## Maximum atomic spin moments of crystals that contain manganese

Take 17 crystals that contain manganese. Their maximum atomic spin moments were worked out with PBE in FLEUR MaX-R8.1, and that is what the table shows. The starting point is a set of structures relaxed with PBEsol, a different method from the one behind these results. Keep in mind that the mean atomic mass is fixed by the formula and isn't calculated.

```
crystal               mean atomic mass (u)  max. spin moment of an atom (μB)
MnAu2 (I4/mmm)                      149.63                             3.840
MnGa2Pt4Re (R-3m)                   145.11                             3.598
MnHgTe2 (P-3m1)                     127.68                             2.727
MnPd2Pt2Ru3 (Pmmm)                  120.14                             2.108
Mn2CuPt (F-43m)                      92.13                             3.473
MnFeTe2 (P-3m1)                      91.50                             3.449
MnFeSb (P4/nmm)                      77.51                             3.079
MnAl4NiIr2 (Cmmm)                    75.75                             1.186
MnFeNi5Pt (Pmmm)                     74.92                             3.288
MnNiAs (Pmm2)                        62.85                             2.876
MnCrNi2As2 (Pmm2)                    62.36                             2.368
Mn5Co4Pd (P4/mmm)                    61.68                             3.335
MnCo7 (P4/mmm)                       58.43                             1.733
MnFe3CoNi3 (Amm2)                    57.19                             3.122
MnFe4Ni5 (P2/m)                      57.18                             2.553
Mn4Al8Co2CuAu (Fmmm)                 50.87                             2.216
MnO (R-3m)                           35.47                             4.221
```

Of all the crystals here, the maximum atomic spin moment is largest for MnO (4.221 μB) and smallest for MnAl4NiIr2 (1.186 μB). If you try to line up the mean atomic masses against the maximum atomic spin moments, no clear pattern comes out for these crystals. MnAl4NiIr2 and MnFeNi5Pt have nearly the same mean atomic mass, 75.75 u and 74.92 u, yet their maximum atomic spin moments are clearly apart, at 1.186 μB and 3.288 μB.